For 9 crystals that contain zinc, the mean nearest-neighbour distance and density were calculated with B3PW91, using VASP, and are listed in the table. The column for mean atomic mass needs no calculation, since the formula determines it.

| crystal | mean atomic mass (u) | mean nearest-neighbour distance (Å) | density (g/cm³) |
|---|---|---|---|
| Cu2ZnSnS4 (I-42m) | 54.93 | 2.345 | 4.5 |
| ZnCd3Se3S (Amm2) | 83.95 | 2.544 | 5.2 |
| ZnCuAgSnS4 (I-4) | 60.47 | 2.377 | 4.6 |
| ZnAg2SnS4 (I-42m) | 66.01 | 2.430 | 4.7 |
| ZnCd3Te3S (Amm2) | 102.18 | 2.662 | 5.4 |
| ZnCd3TeSe2S (Amm2) | 90.03 | 2.589 | 5.3 |
| ZnCd3Te2SeS (Pm) | 96.11 | 2.619 | 5.4 |
| Cu2ZnSnSe4 (I-42m) | 78.38 | 2.461 | 5.5 |
| HfZnCu2Se4 (I-42m) | 85.86 | 2.467 | 6.1 |

Crystals with a larger mean nearest-neighbour distance tend to have a higher mean atomic mass as well. One exception is ZnCd3Se3S. Its mean nearest-neighbour distance of 2.544 Å is larger than the 2.467 Å of HfZnCu2Se4, but its mean atomic mass, 83.95 u, is lower than that of HfZnCu2Se4, 85.86 u. The mean nearest-neighbour distance ranges from 2.345 Å for Cu2ZnSnS4 to 2.662 Å for ZnCd3Te3S.

Calculations of this kind do not show whether all of these crystals can be made, and some of them exist only on paper.